Using PBEsol as implemented in GPAW 26.7.0, we obtain the density and lattice parameter a of 10 crystals of space group I4_1/amd that contain silver, shown in the table.

\begin{tabular}{lrr}
\hline
crystal & density (g/cm³) & a (Å) \\
\hline
AgSn & 9.010 & 4.2899 \\
BaAg2O2 & 7.036 & 5.8163 \\
AlAg & 6.879 & 3.9808 \\
SrAg2O2 & 6.794 & 5.5950 \\
Li2AgSn2 & 5.813 & 4.5526 \\
AgAu2Sn2 & 11.260 & 5.0696 \\
AgBiSe2 & 8.241 & 5.7668 \\
LiAg & 6.083 & 3.9391 \\
InAgSe2 & 7.285 & 5.5430 \\
AgCl & 5.088 & 6.2562 \\
\hline
\end{tabular}

No consistent trend links the lattice parameter a to the density among the crystals listed.